Table of effective hole mass and band gap for crystals that contain nitrogen

The effective hole mass and band gap given here for 8 crystals that contain nitrogen come from optB86b-vdW calculations in VASP.

```
crystal           hole mass (mₑ)  band gap (eV)
Y2Sc5InN8 (C222)            0.38          0.495
B2PN (P-6m2)                0.12          0.503
AlBPN (P-6m2)               0.23          0.834
InAlN2 (P3m1)               0.40          0.917
Li2GeN2 (I4/mmm)            1.14          1.146
TiSiN2O (Cc)                2.12          2.467
GaAlN2 (P3m1)               0.66          2.813
AlB2N3 (I-4m2)              0.80          3.253
```

As a rule, the band gap is larger where the effective hole mass is larger. Li2GeN2 and GaAlN2 run against the tendency. Li2GeN2 has the larger effective hole mass, 1.14 mₑ against 0.66 mₑ, yet the smaller band gap, 1.146 eV against 2.813 eV. The same reversal holds for TiSiN2O relative to AlB2N3: a larger effective hole mass (2.12 mₑ against 0.80 mₑ) together with a smaller band gap (2.467 eV against 3.253 eV). The band gap ranges from 0.495 eV for Y2Sc5InN8 to 3.253 eV for AlB2N3. Some of these crystals exist only on paper, and calculations of this kind do not show whether all of them can be made.